# The maximum atomic spin moment and gap between filled and empty levels of point defects in crystals that contain titanium

The values in the table below are the maximum atomic spin moment and gap between filled and empty levels of 11 point defects in crystals that contain titanium, calculated with PBEsol using Quantum ESPRESSO 7.5.

\begin{tabular}{lrrrr}
\hline
crystal & crystal structure & defect & max. spin moment of an atom (μB) & gap between filled and empty levels (eV) \\
\hline
TiGeO4 & I4\_1/a & Ge vacancy, cell of 23 atoms & 0.61 & 0.00 \\
Li2TiO3 & C2/c & Li-on-Ti antisite, cell of 36 atoms & 0.40 & 0.00 \\
BaTiSi3O9 & P-6c2 & Ti interstitial, cell of 29 atoms & 1.79 & 0.00 \\
TiWO5 & Cc & Nb-doped, cell of 28 atoms & 0.19 & 0.00 \\
CdTiO3 & R-3 & 16.7\% N & 0.53 & 0.25 \\
Sr2TiO4 & I4/mmm & V-doped, cell of 35 atoms & 0.62 & 0.06 \\
HfTiPb2O6 & Pmm2 & Fe-doped, cell of 40 atoms & 2.72 & 1.03 \\
ZrHfTi2O8 & Cmm2 & 6.25\% P & 0.32 & 0.35 \\
ZrTiPb2O6 & Pmm2 & N-doped, cell of 40 atoms & 0.51 & 0.16 \\
TiSiO4 & F-43m & Ti vacancy, cell of 23 atoms & 0.62 & 0.24 \\
TiO2 & P2\_1/c & Ti vacancy, cell of 23 atoms & 0.68 & 0.00 \\
\hline
\end{tabular}

Between the gap between filled and empty levels and the maximum atomic spin moment I can see no clear relation in this table.